Table of Debye temperature, maximum zone-centre phonon frequency without LO shift and shear modulus for crystals of space group Imma

This table collects calculated Debye temperature, maximum zone-centre phonon frequency without LO shift and shear modulus for 17 crystals of space group Imma, obtained with MACE-MPA-0 in MACE 0.3.16.

| crystal | elastic Debye temperature (K) | max. phonon at Γ, no LO shift (cm⁻¹) | shear modulus (GPa) |
|---|---|---|---|
| FeCoB2 | 770.09 | 791.75 | 155 |
| CaCeZr2O7 | 527.61 | 742.04 | 76 |
| LiTaTeO6 | 508.30 | 861.49 | 73 |
| MgGaInO4 | 505.70 | 611.28 | 65 |
| TiAlCu | 496.51 | 424.53 | 70 |
| TiVMn | 454.13 | 244.80 | 65 |
| AlInCdO4 | 438.80 | 627.96 | 56 |
| ZrTaAl4 | 437.39 | 332.64 | 71 |
| TaAlCu | 425.42 | 438.21 | 102 |
| AlCuW | 404.59 | 503.18 | 94 |
| ScInCdO4 | 396.94 | 579.28 | 47 |
| CrCu2O4 | 394.61 | 520.78 | 36 |
| ZrVMn | 349.40 | 264.37 | 47 |
| HfVMn | 340.33 | 272.32 | 66 |
| ScPdIr | 272.27 | 246.76 | 49 |
| GeSnSe4 | 193.50 | 195.22 | 16 |
| CuAgO4 | 174.45 | 575.41 | 7 |

Most crystals with a higher shear modulus also show a higher Debye temperature. The tendency does not hold for AlCuW and MgGaInO4. Although AlCuW has a higher shear modulus, 94 GPa against 65 GPa, its Debye temperature of 404.59 K is lower than the 505.70 K of MgGaInO4. The values of Debye temperature span from 770.09 K for FeCoB2 down to 174.45 K for CuAgO4. In the series TiVMn 454.13 K, ZrVMn 349.40 K, HfVMn 340.33 K, the Debye temperature falls at each step down the group.